Table of effective electron mass and minimum direct gap for crystals of space group R-3m that contain selenium

The table below lists the effective electron mass and minimum direct gap of 14 crystals of space group R-3m that contain selenium, which we calculate with r2SCAN in VASP.

```
crystal,electron mass (mₑ),minimum direct gap (eV)
HgPb3Se4,0.21,0.72
CsYSe2,0.48,2.93
Sn2Se3S,0.34,0.68
Li3AgSe2,0.48,2.03
Rb2CdSeSO6,0.69,4.11
NaAsSe2,0.17,1.53
LiBiSe2,0.21,1.39
NaGaSe2,0.34,1.30
ScCuSe2,0.75,1.80
Rb2PbSeSO6,0.49,3.72
Mg4SnSe3S2,0.39,2.24
Rb2ZnSeSO6,0.60,4.60
Cs2CdSe2O6,0.65,4.47
LaTlSe2,1.25,2.61
```

The effective electron mass ranges from 0.17 mₑ for NaAsSe2 to 1.25 mₑ for LaTlSe2. The table shows a tendency for effective electron mass and minimum direct gap to rise together. The tendency does not hold for ScCuSe2 and CsYSe2. With 0.75 mₑ against 0.48 mₑ, ScCuSe2 has the larger effective electron mass, yet its minimum direct gap (1.80 eV) is smaller than that of CsYSe2 (2.93 eV).